Comparison of degree of spin polarisation near the Fermi level, maximum atomic spin moment and density of states near the Fermi level across crystals of two elements

The values of degree of spin polarisation near the Fermi level, maximum atomic spin moment and density of states near the Fermi level shown here for 9 crystals of two elements come from LDA calculations carried out in CP2K. For the structures, we used geometries relaxed with PBE. Unlike the other columns, the mean atomic mass comes straight from the formula rather than from the calculations.

| crystal | degree of spin polarisation (%) | max. spin moment of an atom (μB) | mean atomic mass (u) | DOS within 0.2 eV of the Fermi level (states/eV per atom) |
|---|---|---|---|---|
| CrS2 (I-42d) | 99 | 2.34 | 38.71 | 0.437 |
| FeCo (Cmmm) | 65 | 2.70 | 57.39 | 0.862 |
| MnAs (NiAs type) | 16 | 3.28 | 64.93 | 0.627 |
| Ni2H (R-3m) | 57 | 0.23 | 39.46 | 1.166 |
| FeSi (P6_3/mmc) | 54 | 1.79 | 41.97 | 1.000 |
| FeNi (P4/mmm) | 52 | 2.77 | 57.27 | 0.641 |
| MnPb (P2_13) | 45 | 4.08 | 131.07 | 0.790 |
| FeSb2 (Pnnm) | 74 | 1.27 | 99.79 | 0.898 |
| Fe5Cu3 (I4/mmm) | 58 | 2.68 | 58.73 | 0.826 |

On the whole, crystals with a larger maximum atomic spin moment have a lower density of states near the Fermi level, though the trend is not strict. Comparing MnPb and CrS2 shows an exception. The maximum atomic spin moment is larger for MnPb (4.08 μB) than for CrS2 (2.34 μB). The density of states near the Fermi level, however, is higher for MnPb (0.790 states/eV per atom) than for CrS2 (0.437 states/eV per atom). Ni2H has the highest density of states near the Fermi level in the table, at 1.166 states/eV per atom, while CrS2 has the lowest density of states near the Fermi level, at 0.437 states/eV per atom.